This table contains 18 crystals with the half-Heusler structure that contain antimony. Their maximum zone-centre phonon frequency without LO shift, lattice parameter a and minimum optical phonon frequency were computed in UPET with PET-OMat-S.

```
crystal  max. phonon at Γ, no LO shift (cm⁻¹)  a (Å)  min. optical phonon at Γ (cm⁻¹)
MnAuSb                                    131   6.47                            115.6
MgInSb                                    131   7.10                             84.8
LuPtSb                                    140   6.53                            126.9
HoPtSb                                    143   6.59                            124.1
LuPdSb                                    149   6.52                            133.7
MgAgSb                                    166   6.55                            123.5
MnPtSb                                    171   6.23                            161.0
MgAuSb                                    174   6.53                            107.9
YPtSb                                     175   6.62                            122.2
LuNiSb                                    187   6.26                            155.3
MnCuSb                                    188   6.11                            132.7
ZnNiSb                                    195   5.94                            139.9
MgCuSb                                    206   6.23                            156.2
FeNiSb                                    221   5.87                            155.9
MnNiSb                                    225   5.91                            177.2
TaFeSb                                    261   5.95                            173.5
NbFeSb                                    268   5.96                            204.7
VFeSb                                     276   5.79                            220.6
```

- The largest lattice parameter a in the table is found for MgInSb (7.10 Å), the smallest for VFeSb (5.79 Å).
- A tendency is seen for the lattice parameter a to fall as the minimum optical phonon frequency rises: a higher minimum optical phonon frequency mostly goes with a smaller lattice parameter a.
- This tendency is not followed by MnPtSb and ZnNiSb. Although MnPtSb has the higher minimum optical phonon frequency (161.0 cm⁻¹, compared with 139.9 cm⁻¹ for ZnNiSb), its lattice parameter a of 6.23 Å is larger than the 5.94 Å of ZnNiSb.
- The mean lattice parameter a is 5.89 Å for the 4 crystals that contain iron and 6.40 Å for all others.